For 13 crystals of four elements, shear modulus, Poisson's ratio, mean nearest-neighbour distance and Debye temperature were calculated with MACE-MPA-0 in MACE, and the table gives the results.

```
crystal,structure,shear modulus (GPa),Poisson's ratio,mean nearest-neighbour distance (Å),elastic Debye temperature (K)
NbVBC,R3m,167.21,0.2511,2.1521,762
Ge3SnPb3C,Amm2,17.10,0.3468,2.5208,169
Ta2Nb3VN6,P3,82.24,0.3571,2.0606,438
NaScMn4As4,C2/m,26.86,0.3247,2.4963,279
Hf2NbWO8,P1,65.13,0.3281,2.0644,395
CsNdNi4As4,C2/m,20.17,0.3394,2.5290,213
Ba2AlOsS6,Fm-3m,18.35,0.3836,2.5932,226
AlGa2As2N,Pm,32.59,0.3014,2.1965,324
Li2GaInS4,I-4,21.79,0.2752,2.3703,315
Ti2MnZnO6,R3,57.13,0.3527,1.9305,525
Y3Sc4InN8,Pm,127.38,0.2098,2.2903,681
Si3Ge2PbC6,P31m,100.79,0.2536,1.9668,603
Cd2SiGeO6,R3,54.58,0.3397,1.9125,442
```

The largest mean nearest-neighbour distance is that of Ba2AlOsS6, at 2.5932 Å, and the smallest is that of Cd2SiGeO6, at 1.9125 Å. As a rule, though not in every case, the crystals with a larger mean nearest-neighbour distance have a lower Debye temperature. NbVBC and Cd2SiGeO6 go against this tendency. The mean nearest-neighbour distance of NbVBC is 2.1521 Å and that of Cd2SiGeO6 is 1.9125 Å, but the Debye temperature of NbVBC, 762 K, is higher than that of Cd2SiGeO6, 442 K.